We calculate the maximum shift of a host atom and density of states near the Fermi level of 11 point defects in crystals that contain silicon with LDA, using CP2K 2026.2, and collect the results in the table below.

| crystal | crystal structure | defect | max. shift of a host atom (Å) | DOS within 0.4 eV of the Fermi level (states/eV per atom) |
|---|---|---|---|---|
| SiGeSn | P3m1 | Sn vacancy (next to 4 Ge), cell of 23 atoms | 0.6 | 0.324 |
| CoSi2 | fluorite | Si-on-Co antisite, cell of 24 atoms | 0.1 | 0.246 |
| MoSiC2 | P6_3mc | C interstitial, cell of 33 atoms | 0.7 | 0.401 |
| Ca6SiBiN2 | Fm-3m | Bi-on-Si antisite, cell of 40 atoms | 0.1 | 0.377 |
| SiGe3Sn2 | P3m1 | Sn interstitial, cell of 25 atoms | 1.6 | 0.172 |
| Si3Ge4Sn | P3m1 | F interstitial, cell of 33 atoms | 0.0 | 0.080 |
| Si2GeC | P3m1 | C-on-Si antisite (3-fold site), cell of 36 atoms | 0.7 | 0.227 |
| Si4Ge3Sn | P3m1 | Si vacancy (next to 4 Si), cell of 31 atoms | 1.9 | 0.183 |
| Si4Ge5Sn | R3m | Ge vacancy (site 4 of 5), cell of 29 atoms | 2.1 | 0.189 |
| CoNiSi4 | R-3m | Co-on-Ni antisite, cell of 24 atoms | 0.0 | 0.225 |
| TiNiSi2 | P4/mmm | Ti vacancy, cell of 31 atoms | 0.1 | 0.500 |

The Ti vacancy in TiNiSi2 shows the highest density of states near the Fermi level in the table, at 0.500 states/eV per atom, while the F interstitial in Si3Ge4Sn has the lowest, at 0.080 states/eV per atom. The density of states near the Fermi level does not follow the maximum shift of a host atom in any clear way here.